Pair interaction energy and maximum atomic spin moment of point defects in crystals that contain oxygen

The entries in the table are the pair interaction energy and maximum atomic spin moment of 10 point defects in crystals that contain oxygen, computed with PBEsol in the unnamed code.

| crystal | crystal structure | defect | pair interaction energy, negative for attraction (eV) | max. spin moment of an atom (μB) |
|---|---|---|---|---|
| VO2 | rutile | close pair of S dopants, cell of 24 atoms | -0.306 | 1.3 |
| LuYTa2O8 | C2 | middle pair of N dopants, cell of 24 atoms | 0.042 | 1.1 |
| Y2TaNbO8 | C2 | middle pair of N dopants, cell of 24 atoms | -0.175 | 1.1 |
| Si2N2O | Cmc2_1 | far pair of Nb dopants, cell of 40 atoms | -0.406 | 0.5 |
| ScInCdO4 | R3m | middle pair of N dopants, cell of 28 atoms | 0.110 | 0.5 |
| LuVO4 | I4_1/a | close pair of Se dopants, cell of 24 atoms | -0.804 | 0.7 |
| BiVO4 | I4_1/a | close pair of Cl dopants, cell of 24 atoms | -0.276 | 1.0 |
| Al3GaO6 | Cm | far pair of N dopants, cell of 30 atoms | 0.063 | 0.6 |
| ZrTiPb2O6 | P4mm | middle pair of Cl dopants, cell of 30 atoms | -0.976 | 0.5 |
| K2TaSbO6 | Fm-3m | close pair of N dopants, cell of 40 atoms | -0.512 | 0.6 |

The pair interaction energy ranges from -0.976 eV for ZrTiPb2O6 (middle pair of Cl dopants) to 0.110 eV for ScInCdO4 (middle pair of N dopants). Between the pair interaction energy and the maximum atomic spin moment there is no clear relation in this table.